Crystals of three elements: volumes per atom

The calculations used PBE as implemented in VASP. They were carried out for 12 crystals of three elements. The table gives the resulting volumes per atom. The column of mean atomic mass was not calculated. It is derived from each formula.

| crystal | structure | volume per atom (Å³) | mean atomic mass (u) |
|---|---|---|---|
| Li2TiO2 | I4/mmm | 8.1 | 18.75 |
| Be4PdP | F-43m | 10.2 | 28.91 |
| Al4Co3Ni | Im-3m | 11.8 | 42.93 |
| YAl2N3 | P3m1 | 13.0 | 30.82 |
| Y2Si3O | P-4m2 | 17.9 | 46.34 |
| TaPt2Ge3 | P-4m2 | 19.0 | 131.50 |
| Zr6RuGe | P4/mmm | 20.6 | 90.13 |
| Y3SiC | Pmc2_1 | 22.1 | 61.36 |
| Al2BiP | P-4m2 | 26.3 | 73.48 |
| Mg2CdSe3 | P3m1 | 27.9 | 66.32 |
| BaY3Si | Pm-3m | 35.6 | 86.43 |
| HoAlTe3 | P6/mmm | 37.8 | 114.94 |

Crystals with a higher mean atomic mass mostly have a larger volume per atom as well. TaPt2Ge3 does not fit this pattern when set beside Mg2CdSe3. Its mean atomic mass is higher, 131.50 u against 66.32 u. Its volume per atom is smaller, 19.0 Å³ against 27.9 Å³. Zr6RuGe and Al2BiP likewise contradict the tendency. Of the two, Zr6RuGe has the higher mean atomic mass (90.13 u versus 73.48 u). The volume per atom of Zr6RuGe (20.6 Å³) is still smaller than that of Al2BiP (26.3 Å³). No crystal in the table exceeds the volume per atom of HoAlTe3, which is 37.8 Å³. None falls below that of Li2TiO2, which is 8.1 Å³.